This table gathers the maximum zone-centre phonon frequency without LO shift and minimum optical phonon frequency of 14 crystals that contain magnesium, all computed at the PET-OMat-S level with UPET.

| crystal | structure | max. phonon at Γ, no LO shift (cm⁻¹) | min. optical phonon at Γ (cm⁻¹) |
|---|---|---|---|
| Mg3H2Cl4 | I4/mmm | 1611.58 | 49.8 |
| SrMg2SnH8 | P-3m1 | 1455.38 | −306.9 |
| BaSrMgReO6 | F-43m | 783.59 | 54.8 |
| Mg3Zn2CdS6 | P3m1 | 386.04 | 32.9 |
| MgAlMo4 | C2/m | 340.51 | 122.5 |
| MgCuN | half-Heusler | 338.29 | 100.5 |
| MgHg3SeS3 | R3m | 330.37 | 21.0 |
| MgMnAs2 | R3m | 272.52 | 46.4 |
| Mg3CdTe4 | Cm | 267.49 | 34.5 |
| MgZnCd3Te4Se | C222 | 245.68 | 31.1 |
| Ca2MgCdPd | Imm2 | 242.77 | 63.8 |
| Mg3Cu3Bi4 | P-43m | 183.24 | −41.6 |
| MgZnPb6Te8 | P2/m | 177.28 | −32.3 |
| Ca3Mg | Fm-3m | 175.49 | 115.4 |

Within this set, maximum zone-centre phonon frequency without LO shift and minimum optical phonon frequency vary without an evident link. The highest minimum optical phonon frequency in the table belongs to MgAlMo4 (122.5 cm⁻¹), the lowest to SrMg2SnH8 (−306.9 cm⁻¹). In the table of phonon frequencies, a negative value stands for an imaginary frequency. Its presence means that the structure is not stable in this form.